The table below contains 11 hydrogen interstitials, together with their maximum gap near the Fermi level and maximum shift of a host atom as calculated in Quantum ESPRESSO with PBEsol.

```
crystal    crystal structure                            defect  max. gap near the Fermi level (eV)  max. shift of a host atom (Å)
BaSe               rock salt  H interstitial, cell of 33 atoms                                 1.0                           0.06
Ru4Si3Ge                  R3  H interstitial, cell of 33 atoms                                 0.2                           0.10
HfSiC2                   R3m  H interstitial, cell of 29 atoms                                 1.2                           0.13
MgV2O6                  C2/m  H interstitial, cell of 28 atoms                                 2.4                           0.19
BaTiSi3O9              P-6c2  H interstitial, cell of 29 atoms                                 3.6                           0.31
ZrTi3O8                   Cm  H interstitial, cell of 37 atoms                                 2.6                           0.31
VSO5                    P4/n  H interstitial, cell of 29 atoms                                 2.0                           0.32
Si                   diamond  H interstitial, cell of 33 atoms                                 0.2                           0.44
SiGeO4                    Pc  H interstitial, cell of 25 atoms                                 2.5                           0.55
In4SbP3                I-42m  H interstitial, cell of 33 atoms                                 0.2                           0.57
RbH                rock salt  H interstitial, cell of 33 atoms                                 2.0                           1.24
```

Among these crystals, the maximum shift of a host atom of the H interstitial in RbH is the largest, at 1.24 Å. That of the H interstitial in BaSe is the smallest, at 0.06 Å. The maximum gap near the Fermi level and the maximum shift of a host atom show no clear relation in this table.